### Distance to the site's neighbours and density of states near the Fermi level computed for point defects in crystals that contain silicon

For 10 point defects in crystals that contain silicon, the table gives the distance to the site's neighbours and density of states near the Fermi level as calculated in the unnamed plane-wave code at the LDA level.

| crystal | crystal structure | defect | mean distance to neighbours (Å) | DOS within 0.4 eV of the Fermi level (states/eV per atom) |
|---|---|---|---|---|
| Si4Ge2C | Cm | 8.33% Ga | 2.3417 | 0.1 |
| SiGe2Sn | P3m1 | 5.56% As, +2% biaxial strain in the (0001) plane | 2.5978 | 0.2 |
| CoNi3Si8 | P4/mmm | Fe-doped, cell of 48 atoms | 2.2717 | 0.2 |
| Si6SnC | P-42m | B-doped, cell of 32 atoms | 1.7017 | 0.2 |
| PdPtSi2 | Pmc2_1 | Bi-doped, cell of 32 atoms | 2.7664 | 0.3 |
| Zr5Si2C3 | R-3m | Al-doped, cell of 30 atoms | 2.8825 | 0.3 |
| NiPtSi2 | Pmn2_1 | Zn-doped, cell of 32 atoms | 2.6296 | 0.3 |
| CoSi2 | fluorite | Bi-doped, cell of 24 atoms | 2.4327 | 0.3 |
| Ti3IrSi4 | Pm | 6.25% Bi | 2.8532 | 0.6 |
| Ta2Si | Ibam | 25% Nb, −1% biaxial strain in the (100) plane | 2.9745 | 0.6 |

The distance to the site's neighbours ranges from 1.7017 Å for B-doped Si6SnC to 2.9745 Å for Ta2Si with 25% Nb. Compared pair by pair, the crystal whose distance to the site's neighbours is larger usually has the higher density of states near the Fermi level too. Si4Ge2C with 8.33% Ga and B-doped Si6SnC go against this tendency. Si4Ge2C with 8.33% Ga has the larger distance to the site's neighbours (2.3417 Å against 1.7017 Å), yet its density of states near the Fermi level is lower: 0.1 states/eV per atom against 0.2 states/eV per atom. Averaged over the 3 crystals that contain carbon, the distance to the site's neighbours is 2.3086 Å. For the rest it is 2.6466 Å.